Below are minimum direct gaps for 11 crystals that contain magnesium, as obtained from calculations with HSE06 in the unnamed plane-wave code. Structures used here come from an earlier relaxation with r2SCAN. Mean atomic mass is given for reference and is fixed by the formula of each crystal.

```json
[
  {"crystal": "MgCu2SnSe4 (I-42m)", "mean atomic mass (u)": 73.25, "minimum direct gap (eV)": 0.96},
  {"crystal": "Mg4TeSe3 (Pm-3m)", "mean atomic mass (u)": 57.72, "minimum direct gap (eV)": 2.00},
  {"crystal": "Mg2GaAgSe4 (I-42m)", "mean atomic mass (u)": 67.76, "minimum direct gap (eV)": 2.49},
  {"crystal": "Mg2TaN3 (C2/m)", "mean atomic mass (u)": 45.26, "minimum direct gap (eV)": 2.54},
  {"crystal": "MgCu2SiS4 (I-42m)", "mean atomic mass (u)": 38.47, "minimum direct gap (eV)": 2.98},
  {"crystal": "Mg2TaAlO6 (Fm-3m)", "mean atomic mass (u)": 35.25, "minimum direct gap (eV)": 3.13},
  {"crystal": "MgZnO2 (P-4m2)", "mean atomic mass (u)": 30.42, "minimum direct gap (eV)": 3.70},
  {"crystal": "MgZnO2 (R-3m)", "mean atomic mass (u)": 30.42, "minimum direct gap (eV)": 4.11},
  {"crystal": "MgSiSnO5 (Amm2)", "mean atomic mass (u)": 31.39, "minimum direct gap (eV)": 4.35},
  {"crystal": "MgO (P4_2/mnm)", "mean atomic mass (u)": 20.15, "minimum direct gap (eV)": 5.13},
  {"crystal": "Mg2Nb2O7 (C2/m)", "mean atomic mass (u)": 31.49, "minimum direct gap (eV)": 5.14}
]
```

- The data show a tendency for minimum direct gap to decrease as mean atomic mass increases: entries with a higher mean atomic mass mostly have a smaller minimum direct gap.
- Compared with MgZnO2 (P-4m2), Mg2Nb2O7 has a higher mean atomic mass (31.49 u against 30.42 u) but a larger minimum direct gap (5.14 eV against 3.70 eV), contrary to the tendency.
- The mean minimum direct gap is 1.82 eV among the 3 crystals that contain selenium and 3.88 eV among the rest.